## Calculated values of work function and density of states near the Fermi level for films with (010) faces

For 9 films with (010) faces, we calculated the work function and density of states near the Fermi level with vdW-DF2, using SIESTA. The results are given below. The calculations start from structures previously relaxed with PBEsol.

| crystal | crystal structure | film | work function (eV) | DOS within 0.2 eV of the Fermi level (states/eV per atom) |
|---|---|---|---|---|
| HfTiGe2(010) | Amm2 | 3.8 Å | 4.0 | 1.267 |
| WMo2(010) | C2/m | 4.4 Å | 4.2 | 1.024 |
| W3Mo2(010) | Fmmm | 6.7 Å | 4.6 | 0.888 |
| TiNbSi2(010) | Immm | 8.9 Å | 3.7 | 0.639 |
| TiGe2(010) | Fddd | 8.5 Å | 4.5 | 0.581 |
| CoNiSiGe(010) | Pmc2_1 | 17.5 Å | 4.2 | 0.356 |
| WMoO5(010) | Amm2 | 3.7 Å | 5.0 | 0.351 |
| NiPdSi2(010) | Pmn2_1 | 21.5 Å | 4.8 | 0.344 |
| NiSi(010) | Pmmn | 11.4 Å | 4.9 | 0.343 |

The highest density of states near the Fermi level in the set belongs to HfTiGe2(010), at 1.267 states/eV per atom, while NiSi(010) has the lowest density of states near the Fermi level, at 0.343 states/eV per atom. Where the density of states near the Fermi level is higher, the work function is usually smaller. W3Mo2(010) departs from this trend. Its density of states near the Fermi level is higher than that of CoNiSiGe(010) (0.888 states/eV per atom against 0.356 states/eV per atom), yet its work function is larger (4.6 eV against 4.2 eV). Crystals that contain nickel, 3 in number, have a mean density of states near the Fermi level of 0.348 states/eV per atom, whereas the others have one of 0.792 states/eV per atom.